This table holds substitution energy, maximum gap near the Fermi level and change in volume per atom for 13 gallium-doped crystals, all calculated in VASP at the r2SCAN level.

| crystal | crystal structure | defect | substitution energy (eV) | max. gap near the Fermi level (eV) | change in volume (%) |
|---|---|---|---|---|---|
| Al3As2P | I-4m2 | Ga-doped, cell of 30 atoms | 0.37 | 1.8 | -0.030 |
| Cs2ReCl6 | Fm-3m | Ga-doped, cell of 36 atoms | -0.36 | 1.6 | -0.515 |
| Si5Ge6Sn | Pm | Ga-doped, cell of 24 atoms | 0.11 | 0.5 | 0.511 |
| LiInTe2 | I-42d | Ga-doped, cell of 32 atoms | 0.19 | 1.9 | -1.293 |
| Sc2AlInN4 | Pmm2 | Ga-doped, cell of 32 atoms | 2.00 | 1.7 | 0.605 |
| SiGe3O8 | Pmmm | Ga-doped, cell of 48 atoms | 1.30 | 3.2 | 0.625 |
| Cu2ZnSnS4 | I-42m | Ga-doped, cell of 32 atoms | -0.85 | 0.5 | -1.652 |
| SiC | zinc blende | Ga-doped, cell of 32 atoms | 2.63 | 1.7 | 1.259 |
| Pb5Se4S | R-3m | Ga-doped, cell of 30 atoms | 1.25 | 0.3 | -2.040 |
| InCuO2 | R-3m | Ga-doped, cell of 28 atoms | -0.45 | 0.7 | -3.105 |
| InF3 | R-3c | Ga-doped, cell of 32 atoms | -0.24 | 5.0 | -3.415 |
| Si5Ge7 | P3m1 | Ga-doped, cell of 36 atoms | 0.24 | 0.4 | 0.322 |
| SiGe5 | C2/m | Ga-doped, cell of 24 atoms | 0.21 | 0.3 | 0.067 |

At the top of the change in volume per atom range is Ga-doped SiC with 1.259 %. At the bottom is Ga-doped InF3 with -3.415 %. A higher substitution energy generally goes with a larger change in volume per atom, though not in every case.

Compare Ga-doped Pb5Se4S and Ga-doped Si5Ge6Sn: substitution energy is 1.25 eV and 0.11 eV, change in volume per atom is -2.040 % and 0.511 %. So Ga-doped Pb5Se4S has the higher substitution energy but the smaller change in volume per atom. Likewise, Ga-doped InF3 does not follow the tendency when set against Ga-doped Cu2ZnSnS4. Its substitution energy is higher (-0.24 eV compared with -0.85 eV), and still its change in volume per atom is smaller (-3.415 % compared with -1.652 %).

Neutral defects only. Each energy assumes atoms are exchanged with the pure elements.